The table lists the electron affinity, ionisation energy, band gap and surface energy of 8 films that contain cadmium. All values were calculated with PBEsol in Quantum ESPRESSO.

```
crystal             crystal structure   film  electron affinity (eV)  ionisation energy (eV)  band gap (eV)  surface energy (J/m²)
CdCN2(110)                      I-42d  3.4 Å                    2.94                     5.5           2.52                  0.282
Cd5Te4S(11-20)                    R3m  4.5 Å                    3.49                     5.5           1.98                  0.220
Cd5Te4Se(100)                   I-4m2  4.5 Å                    3.65                     5.4           1.72                  0.242
Mg2Cd3Te5(11-20)                  R3m  9.2 Å                    3.72                     5.5           1.79                  0.300
MnZnCdTe3(010)                   Imm2  4.4 Å                    4.04                     4.7           0.68                  0.295
Cd2Pb3Te4Se(11-20)               R-3m  8.8 Å                    4.13                     4.8           0.66                  0.295
CdPbS2(100)                    Pmn2_1  5.8 Å                    4.26                     5.0           0.76                  0.672
Be4CdSe5(100)                   I-4m2  5.6 Å                    4.35                     5.1           0.78                  0.557
```

Of all the crystals, CdCN2(110) has the largest band gap (2.52 eV). Cd2Pb3Te4Se(11-20) has the smallest band gap (0.66 eV). Crystals with a higher ionisation energy mostly have a larger band gap as well. This is a trend, not a strict rule. Cd2Pb3Te4Se(11-20) and MnZnCdTe3(010) go against this trend. The ionisation energy of Cd2Pb3Te4Se(11-20) is higher (4.8 eV against 4.7 eV). But its band gap is smaller (0.66 eV against 0.68 eV).